Table of elastic constant C11 and formation energy, crystals that contain calcium

This entry records calculated elastic constant C11 and formation energy for 7 crystals that contain calcium. All values were obtained with r2SCAN+rVV10 as implemented in the unnamed plane-wave code.

```
crystal    structure  C11 (GPa)  formation energy (eV/atom)
Ca2ZrTiO6     P4/mmm     315.90                      -3.426
CaHfAl2O6     P4/mmm     421.08                      -3.264
CaBe3O4        I-42m     308.92                      -2.777
Ca3SnO         Pm-3m     125.14                      -1.848
Ca4Bi2O       I4/mmm     106.10                      -1.755
CaPb3I8        P-3m1      29.70                      -1.287
CaPd5Se       P4/mmm     170.44                      -0.447
```

On the whole, the elastic constant C11 is lower where the formation energy is higher, though the tendency is not strict. Comparing CaPd5Se with Ca4Bi2O gives a counterexample. The formation energy is higher for CaPd5Se (-0.447 eV/atom against -1.755 eV/atom), while the elastic constant C11 is higher (170.44 GPa against 106.10 GPa). Of the crystals in the table, CaHfAl2O6 has the highest elastic constant C11 (421.08 GPa) and CaPb3I8 the lowest (29.70 GPa).